Volumes per atom for a set of crystals of space group P6_3/mmc that contain tungsten

For this exercise we computed the volumes per atom of 11 crystals of space group P6_3/mmc that contain tungsten with PBE, using VASP, and collected the results in the following table. Only the mean atomic mass stands apart here, as it is obtained from the formula and not from the calculations.

```
crystal    volume per atom (Å³)  mean atomic mass (u)
RuWN2                     10.20                    78
Hf9V3WP                   19.35                   141
AlW2N                     12.99                   102
WN                        10.22                    99
WP                        17.95                   107
NiAuW                     14.47                   147
Hf9CrW3As                 19.97                   163
Hf9FeW4                   19.77                   171
WB2                        9.22                    68
Sm2VW3                    20.08                   151
WN2                        9.69                    71
```

As for the volume per atom, the two ends of the range are marked by Sm2VW3 with 20.08 Å³ and by WB2 with 9.22 Å³. As a rule, though not without exceptions, the crystals whose volume per atom is larger are also those whose mean atomic mass is higher. You can see an exception in Sm2VW3 and Hf9FeW4: Sm2VW3 has the larger volume per atom of the two, 20.08 Å³ compared with 19.77 Å³, and still its mean atomic mass (151 u) is lower than that of Hf9FeW4 (171 u). Grouping the crystals gives the following means for the volume per atom: 19.70 Å³ for the 3 that contain hafnium, and 13.10 Å³ for the remainder.